Calculated mean nearest-neighbour distance and formation energy for crystals of two elements

This file covers 12 crystals of two elements. Their mean nearest-neighbour distance and formation energy are results of calculations with PBEsol in the unnamed code, not measured values.

```
crystal,structure,mean nearest-neighbour distance (Å),formation energy (eV/atom)
MoB4,Immm,1.859,-0.21
GeC,rock salt,2.169,1.15
Mn5Co9,P3m1,2.397,0.00
MoSe3,ReO3 type,2.442,0.18
RhGe,P2_13,2.458,-0.56
Ge3Sn,P3m1,2.519,0.06
Al2Ir,P4/mmm,2.544,-0.63
Al3Au,P6_3/mmc,2.591,-0.02
In2Se3,Immm,2.699,-0.41
Y3Pd4,R-3,2.826,-0.90
In3Ag,P6_3/mmc,2.859,0.10
AuBi4,Ccce,2.936,0.01
```

GeC shows the highest formation energy in the set, 1.15 eV/atom, while Y3Pd4 shows the lowest, −0.90 eV/atom. In this table, the mean nearest-neighbour distance and the formation energy show no clear relation. A similar mean nearest-neighbour distance does not imply a similar formation energy: Y3Pd4 (2.826 Å, −0.90 eV/atom) and In3Ag (2.859 Å, 0.10 eV/atom) are an example.